Using VASP and PBEsol, I worked out the transverse speed of sound, minimum optical phonon frequency, shear modulus and elastic constant C12 of 13 crystals that contain indium. The results are gathered in the table.

| crystal | structure | transverse speed of sound (km/s) | min. optical phonon at Γ (cm⁻¹) | shear modulus (GPa) | C12 (GPa) |
|---|---|---|---|---|---|
| ScAl2InN4 | P-42m | 3.93 | 167.1 | 69 | 141 |
| Y2InN3 | P-3m1 | 3.77 | 96.3 | 96 | 105 |
| In2O3 | R-3c | 2.96 | 122.5 | 63 | 150 |
| AlGaIn3P5 | R3m | 2.96 | 41.5 | 37 | 47 |
| InNi | P6/mmm | 2.59 | 72.4 | 58 | 93 |
| ScAl2InSe6 | R3 | 2.44 | 72.5 | 30 | 56 |
| In2Ni6C | Fm-3m | 2.43 | 93.1 | 55 | 157 |
| TiInAu | half-Heusler | 2.18 | 168.0 | 46 | 97 |
| AlIn3Sb4 | I-42m | 2.04 | 39.5 | 22 | 35 |
| LiIn2Ir | Heusler | 2.03 | 127.8 | 44 | 106 |
| YIn3 | Cu3Au type | 2.01 | 95.7 | 30 | 44 |
| In5Sb3As2 | R3m | 1.94 | 24.2 | 21 | 33 |
| InAuSb | P4/nmm | 1.09 | 49.3 | 12 | 78 |

The elastic constant C12 and the minimum optical phonon frequency largely move in step: the higher the one, the higher the other, as a rule. In2Ni6C and TiInAu break the pattern. With 157 GPa, In2Ni6C has the higher elastic constant C12 (against 97 GPa for TiInAu), while its minimum optical phonon frequency of 93.1 cm⁻¹ is lower than the 168.0 cm⁻¹ of TiInAu. Of all the crystals in the table, TiInAu has the highest minimum optical phonon frequency, 168.0 cm⁻¹. The lowest minimum optical phonon frequency, 24.2 cm⁻¹, belongs to In5Sb3As2. If I separate the 3 crystals that contain antimony from the others, their mean minimum optical phonon frequency comes to 37.7 cm⁻¹, compared with 105.7 cm⁻¹.